This table covers 8 crystals of space group Amm2. Listed are effective electron mass and effective hole mass, calculated at the PBEsol level with VASP.

```
crystal	electron mass (mₑ)	hole mass (mₑ)
AlGa2InP4	0.244	0.230
Si3PbC4	0.303	0.375
MgZn3O4	0.216	0.609
Hf2TlSbO6	0.356	0.699
Zr2GaTlO6	0.426	0.980
Ba2TiPbO6	0.570	1.221
KScZr2O6	1.469	1.794
RbTlAu2O4	0.889	2.989
```

Effective hole mass and effective electron mass tend to rise together: where effective hole mass is larger, effective electron mass is usually larger. An exception: MgZn3O4 has an effective hole mass of 0.609 mₑ against 0.230 mₑ for AlGa2InP4, so the larger value, but an effective electron mass of 0.216 mₑ against 0.244 mₑ, which is smaller. KScZr2O6 has the largest effective electron mass, 1.469 mₑ, and MgZn3O4 the smallest, 0.216 mₑ.